## Computed interlayer binding energy and band gap across sheets that contain tellurium

For 11 sheets that contain tellurium I computed the interlayer binding energy and band gap with PBE+D3(BJ) in GPAW, and the results are collected in the table below.

| crystal | form | binding energy of the two layers (J/m²) | band gap (eV) |
|---|---|---|---|
| Ge2P2Te | parallel, P over P | 1.1171 | 0.0 |
| Pt3Te2Se4 | parallel, Se over Te | 0.8193 | 0.0 |
| PtTeSe | parallel, Te over Te | 0.7207 | 0.0 |
| Pt2TeS | parallel, S over Te | 0.5884 | 0.0 |
| TiTe2 | turned 180°, Te over a deeper Te | 0.5492 | 0.0 |
| HfTeS | turned 180°, Te over Te | 0.3975 | 0.0 |
| MoTeSe | turned 180°, Te over Se | 0.3743 | 0.8 |
| HfTe2 | parallel, Te over Te | 0.3001 | 0.0 |
| Sb2Te3 | turned 180°, Te over Te | 0.2371 | 0.5 |
| BiSbTeSe2 | turned 180°, Se over Se | 0.2153 | 0.8 |
| Al2TeSe | parallel, Se over Te | 0.1842 | 1.4 |

The interlayer binding energy spans from 0.1842 J/m² for Al2TeSe up to 1.1171 J/m² for Ge2P2Te. The interlayer binding energy and the band gap broadly run against each other here: where the first is higher, the second is usually smaller. The trend breaks for MoTeSe relative to Sb2Te3, where a higher interlayer binding energy (0.3743 J/m² rather than 0.2371 J/m²) comes with a band gap that is larger, namely 0.8 eV rather than 0.5 eV. For the 3 crystals that contain platinum, the mean interlayer binding energy is 0.7095 J/m². The rest of the table averages 0.4219 J/m².